**Net spin moment per atom and density of states near the Fermi level for a set of films that contain cobalt**

We report the net spin moment per atom and density of states near the Fermi level of 10 films that contain cobalt. The values were obtained from PBE calculations in VASP. Structural relaxation was carried out earlier with a separate method, PBEsol.

| crystal | crystal structure | film | net moment per atom (μB) | DOS within 0.2 eV of the Fermi level (states/eV per atom) |
|---|---|---|---|---|
| ZrCoH3(100) | Cmcm | 5.3 Å | 0.1 | 0.401 |
| CoSn(10-10) | P6/mmm | 6.0 Å | 0.2 | 1.046 |
| CoCu4(100) | C2/m | 14.6 Å | 0.3 | 0.743 |
| Co3Mo(111) | Cu3Au type | 8.2 Å | 0.3 | 1.143 |
| Co3Ge2(11-20) | P-6m2 | 7.7 Å | 0.5 | 1.019 |
| CoNiPt2(110) | Pmmm | 4.3 Å | 0.9 | 1.530 |
| CoNiRh2(001) | – | 8 Å, Ni at the surface | 1.0 | 1.471 |
| MnCo2Si(110) | Heusler | 5.9 Å | 1.1 | 0.834 |
| Fe3Co5Ni5Ru2(010) | – | 9 Å, Ru at the surface | 1.3 | 1.350 |
| FeCo(110) | CsCl type | 9.9 Å | 2.2 | 0.644 |

In this table, the net spin moment per atom and the density of states near the Fermi level show no clear relation. Of all crystals listed, FeCo(110) has the largest net spin moment per atom (2.2 μB), while ZrCoH3(100) has the smallest net spin moment per atom (0.1 μB).